The following table lists 8 films with (11-20) faces together with their mean nearest-neighbour distance and band gap, values that were obtained from PBEsol calculations carried out in Quantum ESPRESSO.

<table>
<tr><th>crystal</th><th>crystal structure</th><th>film</th><th>mean nearest-neighbour distance (Å)</th><th>band gap (eV)</th></tr>
<tr><td>K4ZnAs2(11-20)</td><td>R-3m</td><td>8.5 Å</td><td>2.82</td><td>0.269</td></tr>
<tr><td>AlGa4Sb5(11-20)</td><td>R3m</td><td>4.3 Å</td><td>2.61</td><td>1.010</td></tr>
<tr><td>CaAlAs(11-20)</td><td>P3m1</td><td>4.0 Å</td><td>2.60</td><td>0.631</td></tr>
<tr><td>PtTeSe(11-20)</td><td>P3m1</td><td>7.8 Å</td><td>2.51</td><td>0.000</td></tr>
<tr><td>Al2Ni(11-20)</td><td>CdI2 type</td><td>4.2 Å</td><td>2.43</td><td>0.000</td></tr>
<tr><td>CdCuSe2(11-20)</td><td>R3m</td><td>4.0 Å</td><td>2.35</td><td>0.000</td></tr>
<tr><td>TiO(11-20)</td><td>WC type</td><td>8.4 Å</td><td>2.06</td><td>0.000</td></tr>
<tr><td>Sc3AlN4(11-20)</td><td>R-3m</td><td>6.2 Å</td><td>2.00</td><td>1.027</td></tr>
</table>

AlGa4Sb5(11-20) and Sc3AlN4(11-20) have nearly the same band gap, 1.010 eV and 1.027 eV, yet their values of mean nearest-neighbour distance differ clearly, at 2.61 Å and 2.00 Å. In this table, the band gap and the mean nearest-neighbour distance do not appear to be related in any clear way. The 4 crystals that contain aluminium have a mean band gap of 0.667 eV, while the remaining ones have a mean of 0.067 eV.